## Calculated lattice parameter a and formation energy of crystals of space group P3m1 that contain selenium

This table gathers lattice parameter a and formation energy for 8 crystals of space group P3m1 that contain selenium. All of them came from rev-vdW-DF2 calculations run in VASP 6.6.1.

| crystal | a (Å) | formation energy (eV/atom) |
|---|---|---|
| ZrHfNbSe6 | 3.6585 | -1.1586 |
| Zr5TeSe8S | 3.7639 | -1.3526 |
| Pt5TeSe8S | 3.7985 | -0.3725 |
| Ti2TeSe3 | 3.5302 | -0.9194 |
| PtSn2Se4S2 | 3.7730 | -0.3781 |
| WPbSe2S2 | 3.5571 | -0.1248 |
| ZrHfSnSe6 | 3.7848 | -1.0151 |
| GeBi3SbSe7 | 4.1181 | -0.3385 |

There was no obvious pattern connecting the lattice parameter a to the formation energy in this set.